Calculated band gap, mean nearest-neighbour distance and formation energy of crystals that contain zinc

Calculations with PBEsol in VASP were performed for 12 crystals that contain zinc, and the resulting band gap, mean nearest-neighbour distance and formation energy are collected in the table below. Unlike the other columns, the mean atomic mass was not calculated but derived from the formula.

```
crystal        structure  band gap (eV)  mean atomic mass (u)  mean nearest-neighbour distance (Å)  formation energy (eV/atom)
Zn3AlAs2P          P-6m2          0.000                    58                               2.4387                      -0.015
ZnAg                C2/m          0.000                    87                               2.6673                      -0.065
TiTa3Zn2Si2         Fmm2          0.000                    97                               2.7417                      -0.226
ZnPb2Te3           P-3m1          0.000                   144                               3.0433                      -0.266
Zn2Co2Ru2SiGe      P-4m2          0.000                    69                               2.4930                      -0.281
ZnCd2HgTe4            Pm          0.316                   125                               2.7255                      -0.306
ZnPb2SeS2          P-3m1          0.000                   104                               2.7893                      -0.467
LaZn2SnAs         P4/nmm          0.000                    93                               2.7189                      -0.499
MgZnHgSe3           P3m1          0.000                    88                               2.7082                      -0.540
Zn2AlPN4             I-4          2.970                    31                               1.7797                      -0.810
HfZn3SnO7           I4mm          0.000                    50                               1.9817                      -1.533
MgZn2O3             Immm          1.633                    34                               2.1160                      -1.867
```

For most entries, a larger mean nearest-neighbour distance is accompanied by a higher mean atomic mass. An exception is found in TiTa3Zn2Si2 and ZnCd2HgTe4: TiTa3Zn2Si2 has the larger mean nearest-neighbour distance of the two (2.7417 Å against 2.7255 Å), yet its mean atomic mass is lower than that of ZnCd2HgTe4 (97 u against 125 u).

Some of the crystals considered here exist only on paper, and calculations of this kind give no indication of whether all of them can be made.